For 10 crystals of space group P3m1 I calculated volume per atom, elastic constant C33 and bulk modulus with SevenNet-l3i5+D3(BJ). The runs were done in SevenNet, and the results are in the table.

| crystal | volume per atom (Å³) | C33 (GPa) | bulk modulus (GPa) |
|---|---|---|---|
| Ge2SeS3 | 19.9 | 34.99 | 38 |
| Hf4SeS7 | 22.0 | 47.10 | 42 |
| Ga3InS4 | 22.7 | 40.41 | 33 |
| Zn2PBr | 23.4 | 54.57 | 39 |
| Al4BiAs3 | 24.8 | 111.41 | 60 |
| AlIn2As3 | 26.6 | 102.14 | 59 |
| GaIn5Se5S | 28.3 | 39.63 | 30 |
| Zn3HgTe4 | 29.9 | 90.60 | 46 |
| MgCd3Te2Se2 | 31.2 | 67.38 | 43 |
| Cd3HgTe2Se2 | 31.8 | 68.98 | 42 |

As a rule, bulk modulus and elastic constant C33 go up together here: a higher bulk modulus mostly comes with a higher elastic constant C33. Ge2SeS3 goes against this: its bulk modulus is higher than that of Ga3InS4 (38 GPa against 33 GPa), yet its elastic constant C33 is lower (34.99 GPa against 40.41 GPa).